**Crystals of space group R3m that contain iodine: density, band gap and volume per atom**

The calculations cover 16 crystals of space group R3m that contain iodine. They were run with PBE+D3(BJ) in VASP 6.6.1. The table collects the resulting density, band gap and volume per atom. The column for mean atomic mass comes from the chemical formula alone.

| crystal | density (g/cm³) | mean atomic mass (u) | band gap (eV) | volume per atom (Å³) |
|---|---|---|---|---|
| MoAsI | 7.758 | 99.3 | 0.0 | 21.246 |
| Hg2AsI | 7.367 | 150.8 | 0.0 | 33.982 |
| NbSbI | 7.166 | 113.9 | 0.0 | 26.383 |
| SnBi2P2I2 | 7.097 | 121.8 | 0.0 | 28.492 |
| LaCeTeI2 | 6.019 | 132.1 | 0.0 | 36.443 |
| CuI | 5.940 | 95.2 | 1.3 | 26.621 |
| Zn2PbI6 | 5.915 | 122.2 | 1.4 | 34.295 |
| Cd2PbI6 | 5.901 | 132.6 | 1.9 | 37.315 |
| CdI2 | 5.717 | 122.1 | 2.2 | 35.457 |
| AlCuAsI | 5.404 | 73.1 | 0.0 | 22.460 |
| Zn2AsI | 5.127 | 83.1 | 0.4 | 26.931 |
| In2PI | 4.763 | 96.9 | 0.9 | 33.777 |
| MgCuPI | 4.630 | 61.4 | 0.0 | 22.031 |
| LiYI2F2 | 4.298 | 64.6 | 1.5 | 24.959 |
| CaMgPI | 3.588 | 55.6 | 1.8 | 25.717 |
| AgAuI2O8 | 3.001 | 57.2 | 0.0 | 31.657 |

The largest volume per atom in the table is that of Cd2PbI6. The smallest is that of MoAsI. Crystals with a larger volume per atom mostly have a higher mean atomic mass as well. This is a tendency, not a strict rule. Compare AgAuI2O8 with MoAsI. The volume per atom of AgAuI2O8 is larger, 31.657 Å³ against 21.246 Å³. But the mean atomic mass of AgAuI2O8 is lower, 57.2 u against 99.3 u.

With PBE+D3(BJ), calculated band gaps usually come out too small compared with measurements. These results do not tell us which crystals can be made. Some of the crystals exist only on paper.